Values of density, formation energy and effective hole mass for 11 crystals that contain hafnium are given below. They were calculated with VASP 6.6.1 at the PBEsol level.

```
crystal	density (g/cm³)	formation energy (eV/atom)	hole mass (mₑ)
BaHfIn2O6 (P4/mmm)	7.86	-1.87	0.7
SrHf2SnO6 (Pmm2)	7.90	-3.04	0.7
HfSnS4 (Pmmn)	4.99	-0.89	0.8
HfGe4SnO8 (P2/m)	5.96	-1.78	1.2
Mg2HfSiAs4 (I-4)	4.54	-0.32	1.4
HfSi2SnO8 (Cmmm)	6.64	-2.61	1.5
Hf2GeSnO8 (Pmmn)	8.06	-2.64	1.7
LuHfAlO5 (Amm2)	7.41	-3.34	1.7
HfCdSi2O7 (C2)	5.68	-2.80	2.1
Hf3Si6Ge3N16 (P1)	5.53	-1.00	2.3
HfSnO4 (Pmma)	4.93	-2.49	3.8
```

Hf2GeSnO8 and Mg2HfSiAs4 mark the two ends of the density range. The value is 8.06 g/cm³ for Hf2GeSnO8 and 4.54 g/cm³ for Mg2HfSiAs4. In most cases, the crystal with the higher formation energy has the lower density. Compare BaHfIn2O6 with HfCdSi2O7. The formation energy is −1.87 eV/atom for BaHfIn2O6 and −2.80 eV/atom for HfCdSi2O7. The density is 7.86 g/cm³ for BaHfIn2O6 and 5.68 g/cm³ for HfCdSi2O7, so BaHfIn2O6 has the higher density despite its higher formation energy.